Calculated Poisson's ratio, shear modulus and maximum zone-centre phonon frequency without LO shift for crystals of space group P-6

For this table we calculated the Poisson's ratio, shear modulus and maximum zone-centre phonon frequency without LO shift of 11 crystals of space group P-6, using PBEsol as implemented in the unnamed code.

\begin{tabular}{lrrr}
\hline
crystal & Poisson's ratio & shear modulus (GPa) & max. phonon at Γ, no LO shift (cm⁻¹) \\
\hline
Ca3Ag3As2P & 0.2486 & 44.09 & 255 \\
TaNbC2 & 0.3520 & 85.99 & 785 \\
TaMoN2 & 0.3273 & 126.12 & 689 \\
TaMoC2 & 0.3086 & 131.09 & 780 \\
TaNbMoP3 & 0.2443 & 133.11 & 396 \\
TaVMoP3 & 0.2368 & 135.21 & 403 \\
TaWMoP3 & 0.2488 & 142.64 & 427 \\
TiTaVN3 & 0.2619 & 165.77 & 713 \\
TaNbVN3 & 0.2592 & 174.63 & 708 \\
Ta2VN3 & 0.2548 & 179.13 & 699 \\
TaVN2 & 0.2606 & 181.21 & 737 \\
\hline
\end{tabular}

The Poisson's ratio spans from 0.2368 for TaVMoP3 up to 0.3520 for TaNbC2. There is a general trend in the table for the maximum zone-centre phonon frequency without LO shift to be higher where the Poisson's ratio is higher. One exception is TaMoN2. Its Poisson's ratio is higher than that of TaVN2 (0.3273 against 0.2606), yet its maximum zone-centre phonon frequency without LO shift is lower (689 cm⁻¹ against 737 cm⁻¹). Averaged over the 4 crystals that contain phosphorus, the Poisson's ratio is 0.2446. For the remaining crystals it is 0.2892.